I computed mean nearest-neighbour distances for 10 crystals that contain silicon with LDA, using GPAW. The results are in the table. The mean atomic mass follows from the formula alone.

```
crystal	structure	mean atomic mass (u)	mean nearest-neighbour distance (Å)
Si7C	P3m1	26.1	2.167
Si7Ge	Pm	33.7	2.340
SiGe2C	P3m1	46.3	2.094
SiGe2C	R3m	46.3	2.093
ZnSiAs2	I-42d	60.8	2.367
RuSi	P2_13	64.6	2.369
NiRuSiGe	Pmn2_1	65.1	2.351
Si3GeSn2	Imm2	65.7	2.454
ZrSiTe	P4/nmm	82.3	2.756
TaPtSi	Pnma	134.7	2.450
```

The mean nearest-neighbour distance is largest for ZrSiTe, with 2.756 Å, and smallest for SiGe2C (R3m), with 2.093 Å. A larger mean nearest-neighbour distance tends to go with a higher mean atomic mass, though not in every case.

Si7C and SiGe2C (R3m) go against this. Si7C has the larger mean nearest-neighbour distance (2.167 Å against 2.093 Å), yet its mean atomic mass is lower: 26.1 u against 46.3 u. Compare Si3GeSn2 and TaPtSi: mean nearest-neighbour distance 2.454 Å and 2.450 Å, nearly equal. Mean atomic mass 65.7 u and 134.7 u, clearly apart.